### Table of net spin moment per atom, extinction coefficient at 589 nm and refractive index at 589 nm for crystals that contain nickel

This table holds calculated values, not measured ones: the net spin moment per atom, extinction coefficient at 589 nm and refractive index at 589 nm of 9 crystals that contain nickel, obtained with r2SCAN in VASP 6.6.1. Unlike the other columns, the mean atomic mass follows from the formula alone.

```
crystal    structure  mean atomic mass (u)  net moment per atom (μB)  extinction coefficient at 589 nm  refractive index at 589 nm
Ti2FeNiO6         R3                    31                       0.6                               0.1                        2.49
TiNiO3           R-3                    31                       0.4                               0.0                        2.80
Mn2FeNiO6         R3                    32                       1.2                               0.9                        3.38
Mn4Al5Ni      P4/mmm                    41                       1.1                               2.7                        2.63
Mn4Ga5Ni      P4/mmm                    63                       1.1                               2.8                        3.06
MnNi6Sn       P4/mmm                    66                       0.7                               3.9                        2.80
FeNi6Sn       P4/mmm                    66                       0.7                               4.5                        2.38
CoNi6Sn       P4/mmm                    66                       0.6                               4.2                        2.22
Mn4In5Ni      P4/mmm                    85                       1.5                               3.2                        2.47
```

The highest extinction coefficient at 589 nm in the table belongs to FeNi6Sn, at 4.5, and the lowest to TiNiO3, at 0.0. Crystals with a higher extinction coefficient at 589 nm mostly have a higher mean atomic mass as well. FeNi6Sn and Mn4In5Ni go against this: with 4.5 against 3.2, FeNi6Sn has the higher extinction coefficient at 589 nm, while its mean atomic mass (66 u) is lower than that of Mn4In5Ni (85 u).